The table gives Poisson's ratio, mean nearest-neighbour distance and maximum zone-centre phonon frequency without LO shift for 14 crystals that contain tungsten, calculated with SevenNet-0 in SevenNet 0.13.0. Unlike the other columns, mean atomic mass follows from the formula alone.

```
crystal           Poisson's ratio  mean nearest-neighbour distance (Å)  max. phonon at Γ, no LO shift (cm⁻¹)  mean atomic mass (u)
Sr2WTeO8 (I-4)             0.3213                                 1.97                                   852                 51.22
MgCdW2O8 (P2)              0.3359                                 1.93                                   846                 52.70
ZrWC2 (P-6m2)              0.3365                                 2.25                                   616                 74.77
HfVW2N2 (P4mm)             0.3587                                 2.11                                   738                104.19
W2MoN3 (Imm2)              0.3744                                 2.18                                   505                 84.28
HfWSi2 (Pmc2_1)            0.3803                                 2.58                                   405                104.62
Nb2W2C3 (I4/mmm)           0.3895                                 2.16                                   585                 84.22
HfWN2 (P-6m2)              0.3897                                 2.20                                   725                 97.59
TiNb2Co8W (P3m1)           0.3920                                 2.47                                   341                 74.08
Ta2WMo (Immm)              0.4164                                 2.77                                   163                160.42
Ta3AgW4 (Pm)               0.4245                                 2.74                                   198                173.26
NiW3 (Fm-3m)               0.4291                                 2.69                                   147                152.55
TaW2Mo (Heusler)           0.4415                                 2.78                                   130                161.15
W5Mo3 (P2)                 0.4593                                 2.70                                   162                150.88
```

On the whole, the Poisson's ratio is lower where the maximum zone-centre phonon frequency without LO shift is higher. Not every pair follows the tendency. HfWN2 has a higher maximum zone-centre phonon frequency without LO shift than W2MoN3 (725 cm⁻¹ and 505 cm⁻¹), but its Poisson's ratio is higher (0.3897 and 0.3744). The Poisson's ratio ranges from 0.3213 for Sr2WTeO8 to 0.4593 for W5Mo3.